### Elemental crystals and their calculated density of states near the Fermi level and Fermi velocity

The table lists the density of states near the Fermi level and Fermi velocity of 15 elemental crystals, calculated with HSE06 in VASP. All calculations start from geometries previously relaxed with r2SCAN.

| crystal | structure | DOS within 0.2 eV of the Fermi level (states/eV per atom) | mean Fermi velocity (×10⁵ m/s) |
|---|---|---|---|
| Ti | hcp | 0.5 | 4.8 |
| Rh | R-3m | 1.0 | 5.9 |
| Mo | fcc | 1.0 | 6.7 |
| Nb | bcc | 1.2 | 7.0 |
| Mo | hcp | 0.8 | 7.4 |
| Rh | fcc | 0.8 | 8.7 |
| Ru | fcc | 0.8 | 9.4 |
| W | bcc | 0.3 | 10.3 |
| Sn | I4_1/amd | 0.4 | 14.5 |
| Cu | fcc | 0.2 | 14.9 |
| Ag | bcc | 0.2 | 16.1 |
| Au | fcc | 0.2 | 16.6 |
| Sn | bcc | 0.5 | 16.9 |
| In | fcc | 0.3 | 18.7 |
| Te | Pm-3m | 0.4 | 19.6 |

As a rule, though not without exception, the crystals with a higher Fermi velocity show a lower density of states near the Fermi level. Te and Cu run against this tendency. The Fermi velocity of Te is higher (19.6 ×10⁵ m/s against 14.9 ×10⁵ m/s), yet its density of states near the Fermi level is higher (0.4 states/eV per atom against 0.2 states/eV per atom).